## Crystals that contain boron: volume per atom and density

The following volume per atom and density of 9 crystals that contain boron come from calculations I ran in UPET 0.3.1 with PET-MAD-S 1.6+D3(BJ). The mean atomic mass needs no calculation. I derived it from the formula of each crystal.

| crystal | structure | mean atomic mass (u) | volume per atom (Å³) | density (g/cm³) |
|---|---|---|---|---|
| Al5BN6 | P1 | 19.1 | 9.8 | 3.2 |
| BP | wurtzite | 20.9 | 11.6 | 3.0 |
| Al10GaBN12 | P1 | 21.6 | 10.0 | 3.6 |
| AlB7P8 | P-6m2 | 21.9 | 16.8 | 2.2 |
| AlBP2 | R3m | 24.9 | 15.7 | 2.6 |
| Al2GaB3P6 | Cm | 28.5 | 15.6 | 3.0 |
| Al4B4SbAs3N4 | P-6m2 | 34.6 | 16.4 | 3.5 |
| AlGa2BP4 | Cm | 37.6 | 17.7 | 3.5 |
| BSb | zinc blende | 66.3 | 17.8 | 6.2 |

Of all entries, BSb shows the largest volume per atom (17.8 Å³) and Al5BN6 the smallest (9.8 Å³). On the whole, the volume per atom rises with the mean atomic mass, though not for every pair. Al2GaB3P6 and AlB7P8 go against this: Al2GaB3P6 has the higher mean atomic mass of the two (28.5 u against 21.9 u), yet its volume per atom is smaller (15.6 Å³ against 16.8 Å³). Although the mean atomic mass of Al10GaBN12 (21.6 u) is close to that of AlB7P8 (21.9 u), their values of volume per atom, 10.0 Å³ and 16.8 Å³, are well separated.